UPET calculations with PET-MAD-S 1.6 gave the shear modulus and volume per atom of the 8 crystals of space group Cm that contain sulfur tabulated below.

| crystal | shear modulus (GPa) | volume per atom (Å³) |
|---|---|---|
| Cd6TeSe4S | 13.45 | 29.211 |
| Tl3AsSeS2 | 6.94 | 28.641 |
| Hg4TeS3 | 12.59 | 28.306 |
| Zn2Cd3Se2S3 | 21.20 | 24.097 |
| Mg3Zn3Se5S | 22.18 | 23.885 |
| Mg2ZnSeS2 | 23.50 | 22.697 |
| Zn3Cd2SeS4 | 24.81 | 22.333 |
| Al4Cd2Se3S5 | 32.54 | 20.706 |

Where the shear modulus is higher, the volume per atom is mostly smaller. Against this, Cd6TeSe4S has a higher shear modulus than Tl3AsSeS2 (13.45 GPa against 6.94 GPa) but a larger volume per atom (29.211 Å³ against 28.641 Å³). The shear modulus is highest for Al4Cd2Se3S5 and lowest for Tl3AsSeS2, at 32.54 GPa and 6.94 GPa.